## Computed entropy at 298 K and transverse speed of sound of crystals of three elements

What follows is a table of 15 crystals of three elements with their entropy at 298 K and transverse speed of sound. None of the values is measured. All were calculated at the PBEsol level using VASP 6.6.1.

| crystal | entropy at 298 K (J/(K·mol of atoms)) | transverse speed of sound (km/s) |
|---|---|---|
| TiAl3N4 (Pm-3m) | 11.9 | 6.79 |
| ScAl3N4 (Pm-3m) | 13.4 | 6.89 |
| Hf2TiN3 (P-3m1) | 19.9 | 3.93 |
| Al2NiCu (R3m) | 28.7 | 3.12 |
| Sc3PbB (Pm-3m) | 29.2 | 3.45 |
| SrCa3S4 (Pm-3m) | 29.8 | 3.65 |
| GaBSb2 (P-4m2) | 30.3 | 2.70 |
| KBrF4 (I4/mcm) | 32.2 | 1.70 |
| La4PS3 (Pm-3m) | 32.8 | 2.88 |
| La4SeS3 (Pm-3m) | 34.8 | 2.64 |
| LuNiSb (half-Heusler) | 35.7 | 2.61 |
| MgNi2Sb (Heusler) | 35.9 | 2.47 |
| Lu3InN (Pm-3m) | 36.1 | 2.67 |
| La3AlN (Pm-3m) | 38.6 | 2.75 |
| KNa3Cl4 (Pm-3m) | 39.4 | 2.50 |

There is an inverse tendency here: a higher transverse speed of sound usually comes with a lower entropy at 298 K. One exception is La3AlN compared with KBrF4. Although the transverse speed of sound of La3AlN is higher, at 2.75 km/s against 1.70 km/s, its entropy at 298 K of 38.6 J/(K·mol of atoms) is higher than the 32.2 J/(K·mol of atoms) of KBrF4. Among the crystals, 4 contain aluminium. Their mean entropy at 298 K is 23.1 J/(K·mol of atoms), whereas that of the others is 32.4 J/(K·mol of atoms).